I calculated the elastic constant C13, shear modulus and elastic constant C33 of 11 crystals of space group R-3 with MACE-MPA-0 in MACE, and the table below lists the results.

| crystal | C13 (GPa) | shear modulus (GPa) | C33 (GPa) |
|---|---|---|---|
| Li16Nb2P8O | 32.3 | 29.6 | 90.61 |
| PdPt3Sb8 | 64.7 | 42.5 | 133.86 |
| MgTiB2O6 | 68.6 | 85.6 | 221.42 |
| ZnSiO3 | 72.5 | 55.8 | 259.68 |
| ZrHgB2O6 | 75.5 | 27.2 | 120.47 |
| ZnGeO3 | 82.2 | 46.9 | 238.98 |
| ZnSnO3 | 89.2 | 38.2 | 217.48 |
| La2AlFeO6 | 93.7 | 81.0 | 293.66 |
| La2ScAlO6 | 100.2 | 69.5 | 292.67 |
| Zr8O13 | 137.5 | 29.0 | 191.21 |
| W6Mo | 268.8 | 147.1 | 541.11 |

- Crystals with a higher shear modulus mostly have a higher elastic constant C33 as well, though not without exceptions.
- Compare MgTiB2O6 with ZnSiO3: the first has the higher shear modulus (85.6 GPa against 55.8 GPa) and still the lower elastic constant C33 (221.42 GPa against 259.68 GPa).
- W6Mo has the highest shear modulus in the table, 147.1 GPa, and ZrHgB2O6 the lowest, 27.2 GPa.

Whether all of these crystals can be made is not something these calculations show. Some of them have only been proposed on paper.